Table of band gaps for crystals that contain nitrogen

Listed below are the calculated band gaps of 19 crystals that contain nitrogen. The calculations were done with HSEsol in VASP. All structures were taken from an earlier relaxation with PBE. Unlike the other columns, the mean atomic mass does not come from the calculations but simply from the formula.

```
crystal,mean atomic mass (u),band gap (eV)
Si3Ge3N8 (Pm),29.6,4.59
AlB2N3 (Imm2),15.1,4.26
Al2GaBN4 (Aem2),23.8,4.13
GaAlN2 (Pmc2_1),31.2,4.12
TiSiN2O (Cc),24.0,3.65
MgGeN2 (R-3m),31.2,3.39
ScAlInN3 (Imm2),38.1,3.08
Al2GaInN4 (P-42m),36.8,2.92
Al2GaInN4 (P-4m2),36.8,2.77
YSc2Al2InN6 (C2),36.0,2.65
YAlInN3 (P3m1),45.5,2.62
YScInN3 (Imm2),48.5,2.21
ScInN2 (P-3m1),46.9,1.70
Sc7InN8 (P2/m),33.8,1.36
Sc3AlN4 (P4/mmm),27.2,1.08
MgSnN2 (R3m),42.8,0.54
InBi2N3 (P-3m1),95.8,0.00
GaInSbN (P222_1),80.1,0.00
CdGeN2 (P3m1),53.3,0.00
```

In most cases, a higher mean atomic mass goes together with a smaller band gap. ScAlInN3 is an exception to this trend: its mean atomic mass is higher than that of Sc3AlN4 (38.1 u against 27.2 u), yet its band gap is larger (3.08 eV against 1.08 eV).

Calculations of this kind do not show whether all of these crystals can be made, and some of them exist only on paper.